## Crystals that contain nickel, density and elastic constant C13

Data: density and elastic constant C13 of 19 crystals that contain nickel, each value calculated in UPET 0.3.1 with PET-OMat-S.

| crystal | structure | density (g/cm³) | C13 (GPa) |
|---|---|---|---|
| AlNiCu | P3m1 | 6.64 | 83.28 |
| MnNiC2O6 | R-3 | 3.87 | 69.70 |
| Fe4CoNi5 | P4/mmm | 8.60 | 139.24 |
| ZrNiRuSi2 | I-4m2 | 6.93 | 123.66 |
| Ni4Pt | R-3m | 11.86 | 123.28 |
| In3NiPd | P3m1 | 8.68 | 60.37 |
| NiPt2Si6 | P-3m1 | 7.36 | 141.58 |
| Ni3RuSi4 | R3 | 6.85 | 149.16 |
| Al4Ni5Cu | P4/mmm | 6.52 | 148.30 |
| Fe2NiPt2 | I4mm | 14.02 | 187.15 |
| Ni2PtRu2Si10 | R3m | 5.98 | 126.94 |
| Ta3AlNi8 | R3m | 11.39 | 144.41 |
| CoNiPt2 | I-4m2 | 15.72 | 149.04 |
| MnFeNi3Pd3 | P-4m2 | 9.60 | 128.87 |
| InCoNi | P6_3/mmc | 9.17 | 46.78 |
| Co2NiCu | I4/mmm | 9.00 | 142.97 |
| Hf2NiRuSi2 | R-3m | 9.10 | 114.43 |
| Al4Ni2AgRu | P4/mmm | 6.69 | 137.62 |
| NiIrGe | P6_3/mmc | 13.12 | 122.26 |

For these crystals, the elastic constant C13 gives no clear indication of the density. The elastic constant C13 ranges from 46.78 GPa for InCoNi to 187.15 GPa for Fe2NiPt2. Mean elastic constant C13: 151.75 GPa for the 3 crystals that contain iron, 117.74 GPa for the rest. The elastic constant C13 is almost equal for ZrNiRuSi2 and NiIrGe, at 123.66 GPa and 122.26 GPa. Their density differs clearly: 6.93 g/cm³ against 13.12 g/cm³.